### Films that contain oxygen: ionisation energy and band gap

Calculations with r2SCAN in VASP supply the ionisation energy and band gap of the 20 films that contain oxygen shown below. Structural relaxation preceded these calculations and was carried out with PBE.

```
crystal          crystal structure                     film  ionisation energy (eV)  band gap (eV)
SnO2(110)                    I-42d                    8.3 Å                   8.430            2.0
HfSiO4(110)               I4_1/amd                    4.7 Å                   8.224            4.4
TiSiO4(100)                   Cmmm                    9.4 Å                   7.850            1.0
CdSnO3(100)                   C2/m                   11.6 Å                   7.211            1.2
ZrTiO4(100)                  I-4m2                    7.8 Å                   7.111            3.3
YNbO4(100)                    P2_1                   10.4 Å                   7.105            3.2
SiO2(110)                   C222_1                   13.2 Å                   6.776            2.1
Al2O3(110)                    C2/m                    8.6 Å                   6.746            3.8
BaMgC2O6(11-20)               R-3m                    5.1 Å                   6.731            4.6
KCaCO3F(11-20)               P-6m2                   12.9 Å                   6.053            4.6
ZnO(10-10)                wurtzite                    8.5 Å                   6.038            1.4
TeO2(010)               P2_12_12_1                   10.2 Å                   6.033            3.3
CaMnO3(100)                   Pnma                    5.4 Å                   5.786            1.2
MgO(001)                 rock salt                    8.5 Å                   5.490            4.2
Al2CO(11-20)                 P-6m2                    6.9 Å                   5.379            2.6
Ba2CaMoO6(110)               Fm-3m                    9.0 Å                   5.378            2.2
Sr3Mn2O5(001)                    –  13 Å, Mn at the surface                   5.284            1.1
NaAgO(110)            half-Heusler                    4.0 Å                   4.915            1.0
CaO(110)                 rock salt                    3.4 Å                   3.981            2.8
CaHfTeO2(100)                 I4mm                    7.6 Å                   3.104            1.4
```

The ionisation energy and the band gap do not appear to be related in any systematic way here. The 5 crystals that contain calcium have a mean ionisation energy of 4.860 eV, while the remaining crystals have a mean of 6.622 eV.